Below are calculated mean nearest-neighbour distance and surface energy for 13 films with (110) faces. The method throughout is MACE-MPA-0, and the code is MACE.

```json
[
  {"crystal": "BP(110)", "crystal structure": "zinc blende", "film": "16.1 Å", "mean nearest-neighbour distance (Å)": 1.9311, "surface energy (J/m²)": 1.703},
  {"crystal": "TiTaC2(110)", "crystal structure": "P4/mmm", "film": "8.8 Å", "mean nearest-neighbour distance (Å)": 2.1313, "surface energy (J/m²)": 2.041},
  {"crystal": "TaC(110)", "crystal structure": "rock salt", "film": "14.3 Å", "mean nearest-neighbour distance (Å)": 2.1912, "surface energy (J/m²)": 2.643},
  {"crystal": "ZnPdRuPb(110)", "crystal structure": "P4mm", "film": "9.1 Å", "mean nearest-neighbour distance (Å)": 2.6660, "surface energy (J/m²)": 0.716},
  {"crystal": "InAs(110)", "crystal structure": "zinc blende", "film": "8.6 Å", "mean nearest-neighbour distance (Å)": 2.6513, "surface energy (J/m²)": 0.455},
  {"crystal": "Mn2RuSi(110)", "crystal structure": "F-43m", "film": "8.1 Å", "mean nearest-neighbour distance (Å)": 2.4849, "surface energy (J/m²)": 2.036},
  {"crystal": "W6C5(110)", "crystal structure": "C2/m", "film": "13.1 Å", "mean nearest-neighbour distance (Å)": 2.0634, "surface energy (J/m²)": 2.528},
  {"crystal": "CoSi2(110)", "crystal structure": "fluorite", "film": "5.6 Å", "mean nearest-neighbour distance (Å)": 2.2987, "surface energy (J/m²)": 1.578},
  {"crystal": "RuSi(110)", "crystal structure": "CsCl type", "film": "8.3 Å", "mean nearest-neighbour distance (Å)": 2.5028, "surface energy (J/m²)": 1.728},
  {"crystal": "SrSnP(110)", "crystal structure": "P4/nmm", "film": "9.2 Å", "mean nearest-neighbour distance (Å)": 2.6733, "surface energy (J/m²)": 0.378},
  {"crystal": "NaS2(110)", "crystal structure": "I-42d", "film": "3.4 Å", "mean nearest-neighbour distance (Å)": 2.3262, "surface energy (J/m²)": 0.228},
  {"crystal": "Li2ZnGe(110)", "crystal structure": "F-43m", "film": "6.5 Å", "mean nearest-neighbour distance (Å)": 2.5946, "surface energy (J/m²)": 0.668},
  {"crystal": "TiBeCo2(110)", "crystal structure": "Heusler", "film": "3.9 Å", "mean nearest-neighbour distance (Å)": 2.2619, "surface energy (J/m²)": 2.142}
]
```

If you sort by mean nearest-neighbour distance, you will see the surface energy fall as the mean nearest-neighbour distance rises for most of the crystals, though not for every one. For ZnPdRuPb(110) and NaS2(110) the rule breaks down. The mean nearest-neighbour distance is 2.6660 Å for ZnPdRuPb(110) and 2.3262 Å for NaS2(110), while the surface energy is 0.716 J/m² for ZnPdRuPb(110) and 0.228 J/m² for NaS2(110), so the surface energy of ZnPdRuPb(110) is higher. The largest mean nearest-neighbour distance belongs to SrSnP(110), with 2.6733 Å, and the smallest mean nearest-neighbour distance to BP(110), with 1.9311 Å.